## Numerical results for crystals of space group Pm-3m: Grüneisen parameter and shear modulus

Calculations with PBEsol in VASP gave the Grüneisen parameter and shear modulus of 10 crystals of space group Pm-3m, which the table reports.

```
crystal,Grüneisen parameter at 300 K,shear modulus (GPa)
LiAg3Br4,2.436,11.78
Ba3SrCl8,1.777,13.42
Ba3PbF8,1.997,25.15
La3PbS4,1.778,36.59
La4SeS3,1.670,41.99
Y3ScS4,1.942,48.84
Y4As3P,1.466,56.75
Ti3AlB,1.148,104.59
BaB6,1.005,134.01
TaO,1.534,181.12
```

As a tendency, the crystals with the larger Grüneisen parameters have the lower shear moduli. The tendency does not hold for Y3ScS4 compared with Ba3SrCl8. Although the Grüneisen parameter of Y3ScS4 is larger, at 1.942 against 1.777, its shear modulus of 48.84 GPa is higher than the 13.42 GPa of Ba3SrCl8.